This table holds calculated band gaps for 12 crystals of three elements. The method is HSEsol+SOC, and the program is the unnamed code. All crystal structures had first been relaxed with PBE. Mean atomic masses are fixed by the formulas and need no calculation.

| crystal | mean atomic mass (u) | band gap (eV) |
|---|---|---|
| GaAlN2 (P-4m2) | 31 | 3.88 |
| ScInN2 (R-3m) | 47 | 3.00 |
| ScGaN2 (R-3m) | 36 | 2.60 |
| GaAlP2 (P-4m2) | 40 | 2.17 |
| ScAlN2 (R-3m) | 25 | 1.87 |
| Mg2TeSe (P-6m2) | 64 | 1.57 |
| GaAlAs2 (P-4m2) | 62 | 1.49 |
| GaAlSb2 (P-4m2) | 85 | 0.68 |
| TaBC2 (R3m) | 54 | 0.42 |
| Ni2TeSe (P-6m2) | 81 | 0.00 |
| Cu2TeSe (P-6m2) | 83 | 0.00 |
| AlGaBi2 (P-4m2) | 129 | 0.00 |

Band gap rises at each step down the group: ScAlN2 1.87 eV, ScGaN2 2.60 eV, ScInN2 3.00 eV. By and large, the crystals with the larger band gap are those with the lower mean atomic mass. Against this tendency, the band gap of ScInN2 exceeds that of ScAlN2 (3.00 eV against 1.87 eV), while its mean atomic mass is higher: 47 u against 25 u. The 4 crystals that contain nitrogen have a mean band gap of 2.84 eV. The others average 0.79 eV.